Listed below are the density and volume per atom of 18 elemental crystals, as calculated using PET-OMAD-S and the UPET 0.3.1 code.

| crystal | density (g/cm³) | volume per atom (Å³) |
|---|---|---|
| C (I4/mmm) | 3.360 | 5.936 |
| Be (hcp) | 1.913 | 7.821 |
| Cr (hcp) | 7.523 | 11.476 |
| Rh (fcc) | 12.678 | 13.478 |
| Ir (R-3m) | 22.738 | 14.037 |
| Pd (R-3m) | 12.121 | 14.579 |
| P (R-3m) | 3.445 | 14.929 |
| Mo (fcc) | 10.267 | 15.519 |
| Ge (Pm-3m) | 6.395 | 18.859 |
| Ge (R-3) | 5.915 | 20.389 |
| In (I4/mmm) | 7.386 | 25.813 |
| Sb (fcc) | 7.724 | 26.177 |
| Sn (Imma) | 7.362 | 26.777 |
| Tl (fcc) | 11.920 | 28.471 |
| Pb (hcp) | 11.470 | 29.997 |
| Bi (hcp) | 11.550 | 30.045 |
| Te (Cmmm) | 6.807 | 31.129 |
| Sr (hcp) | 2.792 | 52.112 |

Of all entries, Sr shows the largest volume per atom, 52.112 Å³, and C the smallest, 5.936 Å³. Within this set, the volume per atom does not vary in any consistent way with the density. Expressed in u and Å³, the mean atomic mass and the volume per atom give the density as their quotient, which becomes a value in g/cm³ after multiplication by 1.6605.